The table lists band gap, lattice parameter b and lattice parameter a for 7 crystals of space group Pm that contain arsenic, all calculated with rev-vdW-DF2 in CP2K.

\begin{tabular}{lrrr}
\hline
crystal & band gap (eV) & b (Å) & a (Å) \\
\hline
AlIn3As2P2 & 0.33 & 4.200 & 6.920 \\
Ga2B2Sb3As & 0.00 & 3.995 & 6.871 \\
AlGaIn2As2P2 & 0.34 & 4.106 & 6.782 \\
AlGa2InAs2P2 & 0.44 & 4.028 & 6.643 \\
AlGa3As2P2 & 0.82 & 3.963 & 6.531 \\
WAsBr & 0.00 & 3.296 & 6.053 \\
ZrPtAs2Br2 & 0.00 & 3.616 & 5.329 \\
\hline
\end{tabular}

Of the crystals in the table, AlIn3As2P2 has the largest lattice parameter a, 6.920 Å, and ZrPtAs2Br2 the smallest lattice parameter a, 5.329 Å. The lattice parameter a and the lattice parameter b tend to rise together: a crystal whose lattice parameter a is larger usually has a larger lattice parameter b. Against the trend, the lattice parameter b of Ga2B2Sb3As (3.995 Å) is smaller than that of AlGaIn2As2P2 (4.106 Å), even though the lattice parameter a of Ga2B2Sb3As is larger, 6.871 Å against 6.782 Å. For the 4 crystals that contain phosphorus, the mean lattice parameter a comes to 6.719 Å. The other crystals give a mean of 6.084 Å.